The table collects the calculated electron affinity, minimum direct gap and ionisation energy of 11 films that contain selenium, obtained with HSE06@PBE as implemented in GPAW. The crystal structures had previously been relaxed with PBE.

```
crystal            crystal structure                     film  electron affinity (eV)  minimum direct gap (eV)  ionisation energy (eV)
Pb2SeS(110)                     P4mm                    9.2 Å                     3.5                     1.41                     4.9
Ge2SnTeSe2(11-20)               P3m1                    6.2 Å                     4.1                     1.31                     5.1
K2Au2GeSe4(001)                 Fddd                   11.8 Å                     3.2                     2.50                     5.5
CdPbSeS(11-20)                   R3m                    4.1 Å                     3.0                     3.03                     5.7
Cd3TeSeS(010)                   Imm2                    8.9 Å                     4.1                     1.82                     5.9
BeCd2Se2S(010)                  Imm2                   12.3 Å                     3.8                     2.19                     6.0
Zn3SeS2(10-10)                     –  10 Å, Se at the surface                     3.5                     2.76                     6.2
HgSe(10-10)                   P3_221                   12.4 Å                     4.3                     2.13                     6.4
ZnCd2Se2S(010)                    Cm                    6.3 Å                     3.9                     2.53                     6.4
Cd5SeS4(11-20)                   R3m                    6.3 Å                     4.0                     2.51                     6.5
MgZn2SeS2(11-20)                P3m1                    4.0 Å                     3.1                     3.79                     6.9
```

The minimum direct gap is largest for MgZn2SeS2(11-20) (3.79 eV) and smallest for Ge2SnTeSe2(11-20) (1.31 eV). Across the table, a larger electron affinity mostly coincides with a smaller minimum direct gap.

One deviation is seen for Cd5SeS4(11-20) compared with Pb2SeS(110): the electron affinity is larger for Cd5SeS4(11-20) (4.0 eV) than for Pb2SeS(110) (3.5 eV), whereas the minimum direct gap of Cd5SeS4(11-20) (2.51 eV) is larger than that of Pb2SeS(110) (1.41 eV). ZnCd2Se2S(010) and K2Au2GeSe4(001) likewise run counter to the trend, since for ZnCd2Se2S(010) a larger electron affinity (3.9 eV versus 3.2 eV) is accompanied by a larger minimum direct gap (2.53 eV versus 2.50 eV). Averaged over the 3 crystals that contain zinc, the minimum direct gap is 3.03 eV. For the other crystals, the average is 2.11 eV.